For 7 crystals that contain oxygen, the table gives minimum optical phonon frequency and volume per atom. The values come from MACE-MPA-0 calculations run in MACE.

| crystal | structure | min. optical phonon at Γ (cm⁻¹) | volume per atom (Å³) |
|---|---|---|---|
| FeCuC2O6 | R-3 | 97.33 | 9.98 |
| Sb2SeO2 | I4/mmm | -90.32 | 17.49 |
| Ir2RuWO8 | Cmmm | 126.57 | 11.32 |
| LaB3O6 | C2 | 77.60 | 12.29 |
| ScNbO4 | P2_1 | 109.50 | 11.33 |
| CsSe2O6 | Fd-3m | -216.52 | 13.88 |
| InSb2BrO4 | P4/mmm | 47.61 | 16.04 |

Minimum optical phonon frequency ranges from -216.52 cm⁻¹ for CsSe2O6 up to 126.57 cm⁻¹ for Ir2RuWO8. On the whole, minimum optical phonon frequency runs against volume per atom: where the volume per atom is larger, the minimum optical phonon frequency tends to be lower. The trend does not hold for Sb2SeO2 and CsSe2O6. Although the volume per atom of Sb2SeO2 is larger (17.49 Å³ versus 13.88 Å³), its minimum optical phonon frequency is higher (-90.32 cm⁻¹ versus -216.52 cm⁻¹).

A negative phonon frequency in this table marks an imaginary mode, and such a mode shows that the structure is not stable in this form.